## Calculated substitution energy, gap between filled and empty levels and distance to the site's neighbours of scandium-doped crystals

This table brings together the substitution energy, gap between filled and empty levels and distance to the site's neighbours of 8 scandium-doped crystals. The numbers come from calculations with PBE in VASP.

| crystal | crystal structure | defect | substitution energy (eV) | gap between filled and empty levels (eV) | mean distance to neighbours (Å) |
|---|---|---|---|---|---|
| GaAl3N4 | Pmc2_1 | Sc-doped, cell of 32 atoms | 0.1 | 3.33 | 2.06 |
| TiGeO4 | Cmmm | Sc-doped, cell of 24 atoms | 1.2 | 0.00 | 2.08 |
| AlAgO2 | R-3m | Sc-doped, cell of 28 atoms | -0.8 | 1.54 | 2.10 |
| Li2HfWO6 | R3 | Sc-doped, cell of 40 atoms | 2.9 | 0.00 | 2.12 |
| ZrHfO4 | Cmmm | Sc-doped, cell of 24 atoms | 2.7 | 0.00 | 2.14 |
| AlInO3 | R32 | Sc-doped, cell of 40 atoms | -5.0 | 2.57 | 2.14 |
| ZrSiC2 | P3m1 | Sc-doped, cell of 32 atoms | 0.8 | 0.00 | 2.17 |
| La2O3 | Ia-3 | Sc-doped, cell of 40 atoms | 0.5 | 3.37 | 2.23 |

The gap between filled and empty levels does not follow the distance to the site's neighbours in any obvious way here. The distance to the site's neighbours spans from 2.06 Å for Sc-doped GaAl3N4 up to 2.23 Å for Sc-doped La2O3. Of all the crystals, 3 contain aluminium. Their mean distance to the site's neighbours is 2.10 Å, against 2.15 Å for the remaining ones. The energies below are for neutral defects, taking the pure elements as the source and sink of atoms.